Density and volume per atom of crystals of four elements

Values for density and volume per atom of 7 crystals of four elements come from PET-OMAD-S calculations run in UPET 0.3.1. Mean atomic masses are from the formulas, not from the runs.

| crystal | density (g/cm³) | mean atomic mass (u) | volume per atom (Å³) |
|---|---|---|---|
| Al4SbAsP2 (Cm) | 3.31 | 45.82 | 22.99 |
| Al2In2AsP3 (Amm2) | 4.01 | 56.43 | 23.39 |
| Al2B3SbN4 (Cm) | 4.27 | 26.42 | 10.27 |
| Sc2GeTe3Se (Imm2) | 5.51 | 89.19 | 26.87 |
| CaHfAl2O6 (Imm2) | 6.18 | 36.85 | 9.90 |
| ZnAu2SnSe4 (I-4) | 7.29 | 111.74 | 25.46 |
| BaSn2PbO6 (P4/mmm) | 8.17 | 67.79 | 13.79 |

The largest volume per atom belongs to Sc2GeTe3Se (26.87 Å³) and the smallest to CaHfAl2O6 (9.90 Å³). A higher mean atomic mass usually goes with a larger volume per atom. Compare CaHfAl2O6 and Al2B3SbN4: the mean atomic mass of CaHfAl2O6 is higher (36.85 u against 26.42 u), while its volume per atom is smaller (9.90 Å³ against 10.27 Å³).